### Calculated mean nearest-neighbour distance, formation energy and minimum direct gap of crystals that contain calcium

The following values of mean nearest-neighbour distance, formation energy and minimum direct gap were obtained from PBEsol calculations in VASP for 11 crystals that contain calcium. The column of mean atomic mass requires no calculation, as it is determined by the formula.

| crystal | structure | mean nearest-neighbour distance (Å) | formation energy (eV/atom) | minimum direct gap (eV) | mean atomic mass (u) |
|---|---|---|---|---|---|
| Ca2PF | P-3m1 | 2.768 | -1.8657 | 0.418 | 32.53 |
| CaWS4 | I4_1/a | 2.318 | -0.8845 | 0.834 | 58.69 |
| CaHfN2 | R-3m | 2.281 | -1.7672 | 1.157 | 61.65 |
| Ca2In2O5 | Pmm2 | 2.079 | -2.1533 | 1.347 | 43.31 |
| Ca6As2Br3Cl3 | Pmmm | 2.865 | -1.9614 | 1.524 | 52.60 |
| Ca5S4O | I4/mmm | 2.619 | -2.2726 | 2.057 | 34.46 |
| CaTiO3 | I4/mcm | 2.037 | -3.2656 | 2.340 | 27.19 |
| SrCaHfTiO6 | Pmm2 | 2.038 | -3.3357 | 2.838 | 45.00 |
| Ca2LaNbO6 | Fm-3m | 2.207 | -2.8305 | 3.014 | 40.80 |
| Sr3CaO4 | Pm-3m | 2.529 | -2.8559 | 3.174 | 45.87 |
| CaSO4 | F-43m | 1.595 | -2.2049 | 5.181 | 22.69 |

- In most cases, the crystals with a higher formation energy are those with a smaller minimum direct gap.
- An exception is found in CaSO4 and CaTiO3: although the formation energy of CaSO4 is higher (-2.2049 eV/atom against -3.2656 eV/atom), its minimum direct gap is larger than that of CaTiO3 (5.181 eV against 2.340 eV).
- Among the crystals listed, 7 contain oxygen. Their mean minimum direct gap is 2.850 eV, compared with 0.983 eV for the rest.

Not all of the crystals considered here are necessarily accessible, since calculations of this kind do not decide that, and some exist only on paper.